**Summary: density, lattice parameter c and mean nearest-neighbour distance of crystals with the rutile structure**

Using VASP 6.6.1 with N12, I calculated the density, lattice parameter c and mean nearest-neighbour distance of 7 crystals with the rutile structure, and these are the values. I list the mean atomic mass for reference. It comes from the formula, not from the calculations.

| crystal | density (g/cm³) | mean atomic mass (u) | c (Å) | mean nearest-neighbour distance (Å) |
|---|---|---|---|---|
| PbO2 | 9.38 | 79.7 | 3.40 | 2.17 |
| VSe2 | 6.02 | 69.6 | 3.23 | 2.39 |
| ZrO2 | 5.43 | 41.1 | 3.23 | 2.09 |
| K2O | 2.04 | 31.4 | 4.15 | 2.63 |
| VO2 | 4.81 | 27.6 | 2.80 | 1.90 |
| Na2O | 2.10 | 20.7 | 3.62 | 2.28 |
| Li2O | 1.78 | 10.0 | 3.05 | 1.88 |

- The mean nearest-neighbour distance ranges from 1.88 Å for Li2O to 2.63 Å for K2O.
- In general, where the lattice parameter c is larger, the mean nearest-neighbour distance tends to be larger too.
- Compared with VSe2, PbO2 has a larger lattice parameter c (3.40 Å against 3.23 Å) and still a mean nearest-neighbour distance that is smaller (2.17 Å against 2.39 Å).
- Along Li2O 1.88 Å, Na2O 2.28 Å, K2O 2.63 Å, one element goes down a group of the periodic table and the mean nearest-neighbour distance goes up throughout.